Table entries give the change in volume per atom, distance to the site's neighbours and gap between filled and empty levels for 9 point defects in crystals that contain calcium. These values come from r2SCAN calculations carried out in the unnamed code.

<table>
<tr><th>crystal</th><th>crystal structure</th><th>defect</th><th>change in volume (%)</th><th>mean distance to neighbours (Å)</th><th>gap between filled and empty levels (eV)</th></tr>
<tr><td>CaAl2O4</td><td>P2_1/m</td><td>12.5% P</td><td>21.695</td><td>2.485</td><td>0.000</td></tr>
<tr><td>CaTiO3</td><td>Pnma</td><td>12.5% Ta</td><td>1.339</td><td>1.975</td><td>0.000</td></tr>
<tr><td>CaC2</td><td>C2/m</td><td>Ge-doped, cell of 72 atoms</td><td>1.319</td><td>1.738</td><td>1.383</td></tr>
<tr><td>CaSeO4</td><td>I4_1/a</td><td>N-doped, cell of 24 atoms</td><td>0.998</td><td>1.737</td><td>1.783</td></tr>
<tr><td>CaCu2S2</td><td>P-3m1</td><td>As-doped, cell of 45 atoms</td><td>0.798</td><td>2.379</td><td>0.000</td></tr>
<tr><td>SrCaZn4P4</td><td>C2/m</td><td>Ag-doped, cell of 30 atoms</td><td>0.629</td><td>2.542</td><td>0.000</td></tr>
<tr><td>Ca2PtO4</td><td>Pbam</td><td>N-doped, cell of 28 atoms</td><td>0.238</td><td>1.999</td><td>0.878</td></tr>
<tr><td>Ca2NiN2</td><td>I4/mmm</td><td>O-doped, cell of 30 atoms</td><td>−0.709</td><td>1.861</td><td>0.382</td></tr>
<tr><td>Ca4Bi2O</td><td>I4/mmm</td><td>25% Te</td><td>−0.724</td><td>3.306</td><td>0.000</td></tr>
</table>

The distance to the site's neighbours ranges from 1.737 Å for N-doped CaSeO4 to 3.306 Å for Ca4Bi2O with 25% Te. A larger distance to the site's neighbours usually goes together with a smaller gap between filled and empty levels in this table.

N-doped Ca2PtO4 and CaTiO3 with 12.5% Ta run against this tendency. N-doped Ca2PtO4 has the larger distance to the site's neighbours (1.999 Å against 1.975 Å), yet its gap between filled and empty levels is larger (0.878 eV against 0.000 eV). CaTiO3 with 12.5% Ta and N-doped Ca2PtO4 have nearly the same distance to the site's neighbours, at 1.975 Å and 1.999 Å. Their gaps between filled and empty levels, however, differ clearly: 0.000 eV and 0.878 eV.